**Calculated defect formation energy and maximum shift of a host atom of point defects in crystals that contain indium**

The table gives the defect formation energy and maximum shift of a host atom of 11 point defects in crystals that contain indium, all of which I computed at the SevenNet-0 level using SevenNet.

| crystal | crystal structure | defect | defect formation energy (eV) | max. shift of a host atom (Å) |
|---|---|---|---|---|
| AlGaIn4N6 | P3m1 | Ga interstitial, cell of 37 atoms | 2.70 | 1.23 |
| Al2GaInO6 | R3 | Al interstitial, cell of 41 atoms | 1.78 | 0.86 |
| AlGa3In4N8 | Cm | Cu interstitial, cell of 33 atoms | 2.69 | 0.70 |
| Al2InSb2As | I-4m2 | Sb-on-Al antisite, cell of 30 atoms | 1.06 | 0.35 |
| InCuO2 | P6_3/mmc | In vacancy, cell of 31 atoms | 5.67 | 0.31 |
| Sc2AlInO6 | R3 | Al-on-In antisite, cell of 40 atoms | -3.19 | 0.26 |
| GaInSbP | Pmm2 | Ga-on-P antisite, −1.6% biaxial strain in the (001) plane, cell of 32 atoms | 0.88 | 0.18 |
| AlIn5N6 | R3 | Cu interstitial, cell of 25 atoms | 2.65 | 0.14 |
| Ga3InC3 | P-6m2 | Ga-on-In antisite, cell of 28 atoms | -0.57 | 0.12 |
| YScInN3 | P3m1 | Sc-on-In antisite, cell of 24 atoms | -4.59 | 0.06 |
| Nb15In | Pm-3m | In-on-Nb antisite (site 3 of 4), cell of 32 atoms | 0.10 | 0.06 |

At the upper end of the defect formation energy values lies the In vacancy in InCuO2 with 5.67 eV. At the lower end lies the Sc-on-In antisite in YScInN3 with -4.59 eV. I observe a tendency for the maximum shift of a host atom to increase along with the defect formation energy, with some exceptions. An exception is found for the In vacancy in InCuO2 and the Al interstitial in Al2GaInO6: the defect formation energy of the In vacancy in InCuO2 is higher (5.67 eV against 1.78 eV), yet its maximum shift of a host atom is smaller (0.31 Å against 0.86 Å). For the Ga interstitial in AlGaIn4N6 and the Cu interstitial in AlIn5N6, the maximum shifts of a host atom (1.23 Å and 0.14 Å) differ clearly, although the defect formation energies (2.70 eV and 2.65 eV) are nearly the same. All defects are neutral, and their energies refer to atoms exchanged with the pure elements.